Calculated electron affinity and band gap across films that contain zirconium

We calculated the electron affinity and band gap of 7 films that contain zirconium. The method was r2SCAN+D3(BJ), and the program was the unnamed code. The results fill the table below.

```json
[
  {"crystal": "Zr5S2O8(101)", "crystal structure": "–", "film": "15 Å, S at the surface", "electron affinity (eV)": 4.8, "band gap (eV)": 2.6},
  {"crystal": "Zr5Se2O8(101)", "crystal structure": "–", "film": "15 Å, Se at the surface", "electron affinity (eV)": 4.6, "band gap (eV)": 1.6},
  {"crystal": "ZrSO(100)", "crystal structure": "P4/nmm", "film": "14.4 Å", "electron affinity (eV)": 4.5, "band gap (eV)": 1.6},
  {"crystal": "ZrTiO4(100)", "crystal structure": "Pmma", "film": "5.8 Å", "electron affinity (eV)": 4.0, "band gap (eV)": 2.7},
  {"crystal": "ScZrTaO6(100)", "crystal structure": "P4_2nm", "film": "4.8 Å", "electron affinity (eV)": 3.6, "band gap (eV)": 4.4},
  {"crystal": "ZrO2(101)", "crystal structure": "–", "film": "15 Å, O at the surface", "electron affinity (eV)": 2.9, "band gap (eV)": 4.2},
  {"crystal": "ZrHfO4(100)", "crystal structure": "Pmmn", "film": "3.6 Å", "electron affinity (eV)": 2.2, "band gap (eV)": 4.2}
]
```

At the top for electron affinity stands Zr5S2O8(101), with 4.8 eV. At the bottom stands ZrHfO4(100), with 2.2 eV. Crystals with a larger band gap mostly have a smaller electron affinity. The rule is not strict, though. Zr5S2O8(101) and ZrSO(100) go against the trend. The band gap is 2.6 eV for Zr5S2O8(101) and 1.6 eV for ZrSO(100). But the electron affinity is 4.8 eV for Zr5S2O8(101) and 4.5 eV for ZrSO(100), so it is larger for Zr5S2O8(101).